For 11 crystals with the fcc structure, we calculated the density and mean nearest-neighbour distance with PET-MAD-S 1.6, using UPET. The results are collected in the table.

```
crystal  density (g/cm³)  mean nearest-neighbour distance (Å)
K                  0.847                                4.768
Ca                 1.543                                3.936
Na                 1.015                                3.761
Pb                11.003                                3.536
Sn                 7.251                                3.375
Nb                 8.181                                2.988
Ta                16.127                                2.976
Ga                 6.496                                2.932
W                 18.903                                2.837
Mo                 9.982                                2.826
Mn                 8.678                                2.459
```

Of all crystals in the table, K has the largest mean nearest-neighbour distance (4.768 Å), and Mn has the smallest mean nearest-neighbour distance (2.459 Å). In most cases, the crystals whose mean nearest-neighbour distance is larger are those whose density is lower. Not every pair fits. Take Pb (mean nearest-neighbour distance 3.536 Å, density 11.003 g/cm³) and Ga (mean nearest-neighbour distance 2.932 Å, density 6.496 g/cm³): Pb has the larger mean nearest-neighbour distance, yet its density is higher. The mean nearest-neighbour distance is practically the same for W (2.837 Å) and for Mo (2.826 Å). Even so, the density of W is 18.903 g/cm³ and that of Mo is 9.982 g/cm³.